Calculated mean nearest-neighbour distance and density of crystals that contain oxygen

Calculations with PET-OMAD-S in UPET 0.3.1 have given us the mean nearest-neighbour distance and density of 7 crystals that contain oxygen, which are set out in the table below. The mean atomic mass in the table is not a result of the calculations but follows directly from the formula.

```
crystal             mean nearest-neighbour distance (Å)  density (g/cm³)  mean atomic mass (u)
NaLi3Cr2O8 (C2/m)                                 1.773            2.851                    20
V2ZnCdO7 (C2)                                     1.781            4.580                    36
Al2Ga2GeO8 (C2/m)                                 1.847            4.878                    30
TaNbO5 (Cmmm)                                     1.907            4.460                    51
WO2 (Pa-3)                                        2.026           11.831                    72
Ba3MgNb2O9 (P-3m1)                                2.159            6.266                    51
LaIn2SbO6 (P-3m1)                                 2.178            6.384                    59
```

Of all the entries, LaIn2SbO6 shows the largest mean nearest-neighbour distance, namely 2.178 Å, and NaLi3Cr2O8 the smallest, namely 1.773 Å. On the whole, crystals with a higher mean atomic mass also tend to have a larger mean nearest-neighbour distance, although the trend is not without exceptions. Against this trend, V2ZnCdO7 combines a higher mean atomic mass than Al2Ga2GeO8 (36 u versus 30 u) with a mean nearest-neighbour distance that is smaller (1.781 Å versus 1.847 Å).